## Crystals that contain tantalum compared by density and mean nearest-neighbour distance

For 10 crystals that contain tantalum, the density and mean nearest-neighbour distance given here were computed with PBEsol, using Quantum ESPRESSO.

| crystal | density (g/cm³) | mean nearest-neighbour distance (Å) |
|---|---|---|
| LiTaNbInN4 (I-4m2) | 8.9 | 2.1740 |
| Ta2NbW3C6 (Cm) | 13.8 | 2.1999 |
| KNaTa2O6 (Pmm2) | 6.9 | 2.1391 |
| TaSb3O8F4 (Fmmm) | 5.3 | 1.9355 |
| CaTa3Pb2O9 (P4/mmm) | 9.7 | 2.1604 |
| Y2TaNbO8 (C222) | 5.5 | 2.0043 |
| ScTaMn4 (P-6m2) | 9.5 | 2.4930 |
| MgTa2O6 (Cmmm) | 7.8 | 1.9494 |
| Ta3Sn (Pm-3n) | 15.1 | 2.7070 |
| TaNbCo6 (P-6m2) | 11.3 | 2.4481 |

Of the crystals in the table, Ta3Sn has the highest density, at 15.1 g/cm³, and TaSb3O8F4 has the lowest, at 5.3 g/cm³. As a rule, though with exceptions, a crystal whose mean nearest-neighbour distance is larger also has a higher density. Compare ScTaMn4 with Ta2NbW3C6. The former has the larger mean nearest-neighbour distance, 2.4930 Å against 2.1999 Å, but its density is lower, 9.5 g/cm³ against 13.8 g/cm³.